A table of band gap, ionisation energy and electron affinity for single layers

The band gap, ionisation energy and electron affinity of 7 single layers fill the table below. None of these numbers is measured. PySCF computes them all with PW91. A prior relaxation with r2SCAN fixes the crystal structures used here.

```
crystal  band gap (eV)  ionisation energy (eV)  electron affinity (eV)
ZrSeS              0.6                   6.024                    5.38
WMoS4              1.6                   5.860                    4.22
WMoSeS3            1.6                   5.710                    4.06
WMoSe4             1.5                   5.302                    3.84
GeS                1.7                   4.980                    3.24
SnS                1.6                   4.775                    3.20
PbS                1.7                   4.494                    2.75
```

The ranking by electron affinity and the ranking by ionisation energy agree completely. Between PbS, at 4.494 eV, and ZrSeS, at 6.024 eV, lie the ionisation energies of all the other crystals. Among the crystals, 3 contain selenium. Their mean ionisation energy is 5.679 eV, against 5.027 eV for all the others.